Computed band gaps for a set of crystals of three elements

For 18 crystals of three elements, the band gaps were calculated with mBEEF, using VASP. The table collects the results. No calculation enters the mean atomic mass, which is fixed by the formula of each crystal.

```
crystal                    band gap (eV)  mean atomic mass (u)
Ta2Al3Pt (P6_3/mmc)                 0.00                106.32
Ta2Al3Ni (R-3m)                     0.00                 83.59
La3ScO (Pm-3m)                      0.00                 95.54
La3GaO (Pm-3m)                      0.00                100.49
LuGa5Co (P4/mmm)                    0.00                 83.22
CrCoGe (P6_3/mmc)                   0.00                 61.19
HfTiSi (P-62m)                      0.00                 84.81
Al10WMo (P312)                      0.00                 45.80
Sn2PbTe3 (P-3m1)                    0.27                137.90
Sn4Se5S3 (Cm)                       0.99                 80.49
Sn2SeS3 (R-3m)                      1.34                 68.76
KInSe2 (R-3m)                       1.78                 77.97
MgSiAs2 (I-42d)                     1.82                 50.56
GdGaO3 (cubic perovskite)           2.29                 54.99
AlCuS2 (I-42d)                      2.53                 38.66
CaTiO3 (I4/mcm)                     2.74                 27.19
ScVO4 (I4_1/a)                      2.77                 26.65
Ca2GeO4 (I4/mmm)                    3.86                 30.97
```

Crystals with a higher mean atomic mass mostly have a smaller band gap. Sn4Se5S3 and Al10WMo go against the tendency. With 80.49 u against 45.80 u, the mean atomic mass of Sn4Se5S3 is higher, while its band gap, 0.99 eV, is larger than that of Al10WMo, 0.00 eV.